Listed below are the shear moduli of 6 crystals of space group Pm-3m, as calculated in SIESTA 5.4.2 with LDA. It should be kept in mind that the mean atomic mass follows from the formula and is therefore not an outcome of the calculations.

```
crystal,mean atomic mass (u),shear modulus (GPa)
Li12Bi3Sb,52,28
CaMg3Se4,54,43
Bi,209,20
Na4H3Cl,16,20
NbW3C4,87,193
Mg3CuO4,25,124
```

Within this table, the shear modulus and the mean atomic mass show no clear relation to each other.